**The band gap and volume per atom of crystals of space group Fd-3m that contain oxygen**

For 15 crystals of space group Fd-3m that contain oxygen, the band gap and volume per atom were calculated with LDA, using VASP 6.6.1. The results are collected in the table that follows. The mean atomic mass is included for reference. It depends only on the formula and not on any calculation.

| crystal | mean atomic mass (u) | band gap (eV) | volume per atom (Å³) |
|---|---|---|---|
| SiO2 | 20 | 5.298 | 16.891 |
| CO2 | 15 | 3.938 | 10.300 |
| TiO2 | 27 | 3.301 | 23.754 |
| MgZnO2 | 30 | 2.946 | 9.218 |
| Sn2Bi2O7 | 70 | 2.640 | 13.348 |
| Ti2Bi2O7 | 57 | 2.598 | 12.126 |
| SnO2 | 50 | 1.744 | 28.282 |
| Y2Pt2O7 | 62 | 1.439 | 11.608 |
| AgRuO3 | 51 | 0.000 | 12.081 |
| Rh2Bi2O7 | 67 | 0.000 | 11.938 |
| CsW2O6 | 66 | 0.000 | 15.085 |
| RbW2O6 | 61 | 0.000 | 14.993 |
| Ru2Bi2O7 | 67 | 0.000 | 11.976 |
| Y2Ru2O7 | 45 | 0.000 | 11.335 |
| RbMo2O6 | 41 | 0.000 | 14.734 |

The spread in volume per atom is bounded by MgZnO2, at 9.218 Å³, and SnO2, at 28.282 Å³. The volume per atom does not appear to follow the band gap in any recognisable way here.